The table lists band gaps for 12 crystals of space group C2, calculated with LDA in Quantum ESPRESSO. Structural relaxation preceded these calculations and was done with r2SCAN. Unlike the other columns, the mean atomic mass comes from the formula alone. The band gaps here come from LDA, which usually gives smaller values than measurement.

```
crystal	band gap (eV)	mean atomic mass (u)
GeC3O8	4.3	19.7
CaMgHN	2.2	19.8
Si2GeO6	4.7	25.0
MgZn2CdSi2O8	2.5	32.3
Si3Ge5Sn2C10	1.2	40.2
Al4GaInAs2P4	1.3	47.2
ZrTiSi3Ge	0.0	49.3
Ga2In3P5	0.8	63.9
Nb3AsP2	0.0	69.3
HfTiSi2Ge2	0.0	71.3
Mg2Ag4GeSnSe8	0.2	81.4
Hg2Ge2Sb3P	0.0	117.8
```

Crystals with a higher mean atomic mass mostly have a smaller band gap. Mg2Ag4GeSnSe8 departs from this. Its mean atomic mass is higher than that of ZrTiSi3Ge (81.4 u against 49.3 u), yet its band gap is larger (0.2 eV against 0.0 eV).